Calculated volume per atom and density of crystals that contain germanium

The following table contains 17 crystals that contain germanium. For each, the volume per atom and density were computed with PET-OMAD-S in UPET.

| crystal | volume per atom (Å³) | density (g/cm³) |
|---|---|---|
| Si9Ge5 (R3m) | 20.869 | 3.501 |
| ZrTiGe2O8 (Immm) | 10.507 | 5.431 |
| ScTaGe4 (F222) | 16.545 | 8.638 |
| GeSn (P2_1) | 24.889 | 6.383 |
| CsGeI2Cl (Pmmm) | 36.014 | 4.563 |
| Ge2SiN4 (R3m) | 9.377 | 5.802 |
| Si2Ge (Cm) | 20.815 | 3.425 |
| SiGe (P-3m1) | 21.248 | 3.936 |
| GeBi2Te3Se (Imm2) | 31.610 | 7.147 |
| Ti2Si3Ge (C222) | 14.216 | 4.918 |
| Si7Ge4SnC4 (P3m1) | 15.125 | 4.487 |
| W3Si5Ge (Fmm2) | 13.633 | 10.348 |
| Zr2HfGeO8 (I-4) | 10.786 | 7.204 |
| Ta3Ge (Pm-3n) | 16.708 | 15.292 |
| SiGe6Sn5 (P31m) | 27.115 | 5.396 |
| TiNbGe4 (F222) | 15.689 | 7.608 |
| GeSn2Te4 (C2/m) | 29.744 | 6.543 |

The volume per atom ranges from 9.377 Å³ for Ge2SiN4 to 36.014 Å³ for CsGeI2Cl. For the crystals listed, the density gives no reliable indication of the volume per atom. Density equals the mean atomic mass divided by the volume per atom. When these quantities are given in u and Å³, the quotient is multiplied by 1.6605 to obtain g/cm³. ZrTiGe2O8 and SiGe6Sn5 differ little in density, with 5.431 g/cm³ and 5.396 g/cm³ respectively, but considerably in volume per atom, with 10.507 Å³ and 27.115 Å³.